I've put the elastic constant C13 and minimum optical phonon frequency of 7 crystals of space group P3m1 into the table below. The figures come from PBEsol calculations run in VASP 6.6.1.

\begin{tabular}{lrr}
\hline
crystal & C13 (GPa) & min. optical phonon at Γ (cm⁻¹) \\
\hline
MgZnHgTe3 & 28.10 & 20.4 \\
ScGaSb2 & 37.04 & 21.6 \\
Al6Sb3As2P & 35.36 & 35.0 \\
MgHgO2 & 84.26 & 39.8 \\
Y2GaN3 & 86.62 & 48.1 \\
Ge2PbC3 & 56.15 & 79.4 \\
TaVC & 131.29 & 183.9 \\
\hline
\end{tabular}

If you compare two crystals, the one with the higher minimum optical phonon frequency usually has the higher elastic constant C13 as well. Take Al6Sb3As2P and ScGaSb2, which do not fit: the minimum optical phonon frequency of Al6Sb3As2P is higher (35.0 cm⁻¹, against 21.6 cm⁻¹ for ScGaSb2), whilst its elastic constant C13 is lower (35.36 GPa, against 37.04 GPa). The minimum optical phonon frequency ranges from 20.4 cm⁻¹ for MgZnHgTe3 up to 183.9 cm⁻¹ for TaVC.